**Table of outward shift of the neighbours, maximum shift of a host atom and defect formation energy for silicon vacancies in crystals that contain carbon**

The table below gives the outward shift of the neighbours, maximum shift of a host atom and defect formation energy of 11 silicon vacancies in crystals that contain carbon, calculated with PET-OMAD-S in UPET.

<table>
<tr><th>crystal</th><th>crystal structure</th><th>defect</th><th>mean outward shift of neighbours (Å)</th><th>max. shift of a host atom (Å)</th><th>defect formation energy (eV)</th></tr>
<tr><td>Si4GeC3</td><td>P-43m</td><td>Si vacancy, cell of 31 atoms</td><td>-0.442</td><td>1.795</td><td>1.317</td></tr>
<tr><td>Si7C</td><td>P-4m2</td><td>Si vacancy (site 3 of 4), cell of 31 atoms</td><td>-0.394</td><td>0.418</td><td>2.632</td></tr>
<tr><td>TaSi3C4</td><td>Cm</td><td>Si vacancy (site 1 of 3), cell of 23 atoms</td><td>0.106</td><td>0.193</td><td>2.364</td></tr>
<tr><td>WSiC2</td><td>P3m1</td><td>Si vacancy, cell of 35 atoms</td><td>0.175</td><td>0.228</td><td>3.991</td></tr>
<tr><td>Si11C</td><td>Pm</td><td>Si vacancy (site 8 of 11), cell of 23 atoms</td><td>0.175</td><td>0.713</td><td>2.092</td></tr>
<tr><td>SiC</td><td>P3m1</td><td>Si vacancy (site 5 of 5), cell of 39 atoms</td><td>0.178</td><td>0.226</td><td>7.035</td></tr>
<tr><td>MoSiC2</td><td>P3m1</td><td>Si vacancy (site 1 of 2), cell of 31 atoms</td><td>0.186</td><td>0.230</td><td>5.880</td></tr>
<tr><td>NbSi2C3</td><td>P3m1</td><td>Si vacancy (site 2 of 2), cell of 23 atoms</td><td>0.211</td><td>0.241</td><td>6.143</td></tr>
<tr><td>NbSiC2</td><td>P6_3mc</td><td>Si vacancy, cell of 31 atoms</td><td>0.216</td><td>0.240</td><td>4.638</td></tr>
<tr><td>TaSiC2</td><td>P3m1</td><td>Si vacancy (site 4 of 4), cell of 47 atoms</td><td>0.290</td><td>0.346</td><td>7.255</td></tr>
<tr><td>Si4Ge2SnC3</td><td>R3m</td><td>Si vacancy (site 3 of 4), cell of 29 atoms</td><td>0.427</td><td>0.527</td><td>5.273</td></tr>
</table>

Of the crystals in the table, the Si vacancy in Si4Ge2SnC3 has the largest outward shift of the neighbours, at 0.427 Å, and the Si vacancy in Si4GeC3 has the smallest outward shift of the neighbours, at -0.442 Å. Crystals with a larger outward shift of the neighbours tend, on the whole, to have a higher defect formation energy as well. An exception can be seen in the Si vacancy in NbSiC2, whose outward shift of the neighbours (0.216 Å) is larger than that of the Si vacancy in SiC (0.178 Å), while its defect formation energy (4.638 eV) is lower than that of the Si vacancy in SiC (7.035 eV).